### Table of distance to the site's neighbours and change in volume per atom for point defects in crystals that contain antimony

For 14 point defects in crystals that contain antimony I calculated the distance to the site's neighbours and change in volume per atom with PBEsol, running the calculations in VASP. The results are in the table that follows.

```
crystal     crystal structure                                             defect  mean distance to neighbours (Å)  change in volume (%)
GeSb2Te4                 R-3m  6.25% I, +1.5% biaxial strain in the (0001) plane                            3.248                 0.943
Nb3Sb                P4_2/mmc  16.7% Ti, −1.6% biaxial strain in the (001) plane                            3.009                -0.500
Na2Mn2SbAs               P4mm                         Zr-doped, cell of 24 atoms                            2.910                -4.380
BiSbTe3                  C2/m                                            16.7% P                            2.789                -6.228
InSb              zinc blende                         Hg-doped, cell of 32 atoms                            2.780                -0.416
In5Sb2As3                 R3m                                             20% Pb                            2.760                 4.198
WMoSb2P2                   Cm                                           12.5% Te                            2.709                 0.265
GaSb                 wurtzite                         Ge-doped, cell of 36 atoms                            2.696                 0.676
In4SbAs3                P-43m                                             25% Cd                            2.665                -1.518
IrSb3                    Im-3                         Rh-doped, cell of 32 atoms                            2.607                -0.138
AlInSbAs                 P3m1                         Ga-doped, cell of 36 atoms                            2.597                -0.079
AlGaSbP                   R3m                         Sn-doped, cell of 32 atoms                            2.575                -0.246
AlGa5Sb6                 C222                                           16.7% Si                            2.426                -4.600
AlAgSb4O12               P2/m                                             25% Sn                            2.069                -1.862
```

Knowing the distance to the site's neighbours of a crystal in this table tells me little about its change in volume per atom. A similar distance to the site's neighbours does not guarantee a similar change in volume per atom. BiSbTe3 with 16.7% P has 2.789 Å and Hg-doped InSb has 2.780 Å, but their changes in volume per atom are -6.228 % and -0.416 %.